# Calculated density and volume per atom of crystals of space group P6_3/mmc that contain tin

The following entries cover 15 crystals of space group P6_3/mmc that contain tin. Their density and volume per atom are calculated values, obtained with PBE in GPAW 26.7.0. The mean atomic mass is not a calculated result but follows directly from the formula.

| crystal | mean atomic mass (u) | density (g/cm³) | volume per atom (Å³) |
|---|---|---|---|
| TiZnSn | 77.32 | 7.1 | 18.18 |
| Nb2SnC | 79.13 | 8.2 | 15.96 |
| MgCu2Sn | 67.53 | 6.6 | 16.96 |
| Mn3Sn | 70.88 | 8.5 | 13.86 |
| SnP | 74.84 | 4.7 | 26.19 |
| NaFeSn | 65.85 | 5.6 | 19.54 |
| Na2AgSn | 68.14 | 4.2 | 26.66 |
| TaSnS2 | 90.94 | 7.1 | 21.34 |
| NaAgSn | 83.19 | 6.0 | 22.95 |
| SrSnTe3 | 117.83 | 5.7 | 34.57 |
| Cu3Sn | 77.34 | 8.8 | 14.67 |
| Ti2Sn | 71.48 | 6.5 | 18.34 |
| InSn2N | 91.56 | 7.1 | 21.35 |
| NaCuSn | 68.42 | 5.6 | 20.31 |
| LiCdSn | 79.35 | 5.7 | 23.07 |

On the whole, the density is lower where the volume per atom is larger. Compared with NaFeSn, NaAgSn has the larger volume per atom (22.95 Å³ against 19.54 Å³) and yet the higher density (6.0 g/cm³ against 5.6 g/cm³). NaAgSn takes up more volume per atom than NaFeSn, yet it is denser. The explanation is the mean atomic mass, 83.19 u for NaAgSn and 65.85 u for NaFeSn. Density being mean atomic mass divided by volume per atom, the heavier atoms outweigh the additional volume. In this table the largest volume per atom belongs to SrSnTe3 (34.57 Å³) and the smallest to Mn3Sn (13.86 Å³).

With PBE, volumes tend to come out slightly large and densities correspondingly slightly low.